Crystals of space group Imm2: density and mean nearest-neighbour distance

We report the density and mean nearest-neighbour distance of 10 crystals of space group Imm2, calculated at the PBEsol level with Quantum ESPRESSO. The mean atomic mass is not a calculated result but follows from the formula.

```
crystal	density (g/cm³)	mean atomic mass (u)	mean nearest-neighbour distance (Å)
Al5AsP4	2.7	33.37	2.375
Hg3SeS2	7.8	124.14	2.564
Cu2SiTe3	5.8	89.66	2.533
BaSrHf2O6	8.1	67.79	2.184
Zn4Cd3O7	6.2	50.77	2.018
Cd3SeS2	5.1	80.05	2.543
AlIn2Sb2P	5.0	88.52	2.622
Ti2Mo2CN	7.1	52.28	2.028
Zn3SeS2	4.7	56.54	2.336
V4Ru4N	9.1	69.12	2.114
```

Across the set, mean nearest-neighbour distance spans 2.018 Å (Zn4Cd3O7) to 2.622 Å (AlIn2Sb2P). Where the mean nearest-neighbour distance is larger, the mean atomic mass is usually higher too. Compared with V4Ru4N, Al5AsP4 has a larger mean nearest-neighbour distance (2.375 Å versus 2.114 Å) and yet a lower mean atomic mass (33.37 u versus 69.12 u).